**Table of density of states near the Fermi level and volume per atom for crystals that contain copper**

This page collects 9 crystals that contain copper together with their density of states near the Fermi level and volume per atom, which we calculated with r2SCAN using GPAW. Unlike the other columns, the mean atomic mass comes straight from the formula rather than from the calculations.

| crystal | structure | DOS within 0.2 eV of the Fermi level (states/eV per atom) | mean atomic mass (u) | volume per atom (Å³) |
|---|---|---|---|---|
| LiCu2Si | Heusler | 0.217 | 40.5 | 11.7 |
| Al2CoCu | P4/mmm | 0.443 | 44.1 | 12.1 |
| AlCu | P2/m | 0.305 | 45.3 | 13.3 |
| Ni3Cu3Sn2 | Pmm2 | 0.495 | 75.5 | 13.2 |
| AlCu2Pt | R3m | 0.234 | 87.3 | 13.1 |
| Cu2Ag2TeSe | P4mm | 0.069 | 91.6 | 19.0 |
| Cu3Ag3Sn2 | P-6m2 | 0.253 | 94.0 | 16.6 |
| In3Cu2Au2Sn | Pmm2 | 0.309 | 123.0 | 19.6 |
| CuPt | R-3m | 0.395 | 129.3 | 13.7 |

In3Cu2Au2Sn shows the largest volume per atom in this set, 19.6 Å³, and LiCu2Si the smallest, 11.7 Å³. As a rule of thumb for this table, a higher mean atomic mass goes along with a larger volume per atom, though not in every case. One exception to this is AlCu2Pt, which has a higher mean atomic mass than AlCu (87.3 u against 45.3 u), yet its volume per atom of 13.1 Å³ is smaller than the 13.3 Å³ of AlCu. The same happens with CuPt and Cu2Ag2TeSe: although the mean atomic mass of CuPt is higher (129.3 u compared with 91.6 u), the volume per atom of CuPt is smaller, at 13.7 Å³ against 19.0 Å³ for Cu2Ag2TeSe. For the 3 crystals that contain aluminium, the volume per atom averages 12.8 Å³, whereas the other crystals come to 15.6 Å³ on average.